Computed work function, density of states near the Fermi level and mean nearest-neighbour distance for films with (010) faces

The values in this table come from PBEsol calculations in Quantum ESPRESSO and cover the work function, density of states near the Fermi level and mean nearest-neighbour distance of 9 films with (010) faces.

```
crystal          crystal structure    film  work function (eV)  DOS within 0.2 eV of the Fermi level (states/eV per atom)  mean nearest-neighbour distance (Å)
NbSb2(010)                    C2/m   7.2 Å                4.47                                                       0.63                                 2.78
NiPtRu2(010)                    Cm   8.0 Å                4.81                                                       1.53                                 2.51
TiAs2(010)                    Pnnm  16.4 Å                4.78                                                       0.49                                 2.56
TiVSi4(010)                   Amm2   8.6 Å                4.52                                                       0.55                                 2.45
ZrHf2Ti2N5(010)               Imm2   4.4 Å                2.86                                                       0.57                                 2.13
Pd2RhIr(010)                  C2/m   6.8 Å                4.86                                                       1.84                                 2.60
HfTiN2(010)                   Pmmn   6.6 Å                2.48                                                       0.34                                 2.11
Nb3V2N5(010)                  Amm2  21.4 Å                4.03                                                       0.30                                 2.11
PdPtSiGe(010)               Pmc2_1   6.1 Å                4.36                                                       0.45                                 2.42
```

Where the work function is larger, the mean nearest-neighbour distance is mostly larger too. Counter to this tendency, the mean nearest-neighbour distance of NiPtRu2(010) (2.51 Å) is smaller than that of NbSb2(010) (2.78 Å), even though the work function of NiPtRu2(010) is larger (4.81 eV vs 4.47 eV). HfTiN2(010) marks the lower end of the work function values with 2.48 eV, and Pd2RhIr(010) the upper end with 4.86 eV. Among the 3 crystals that contain nitrogen, the mean work function is 3.12 eV, against 4.63 eV for all other entries.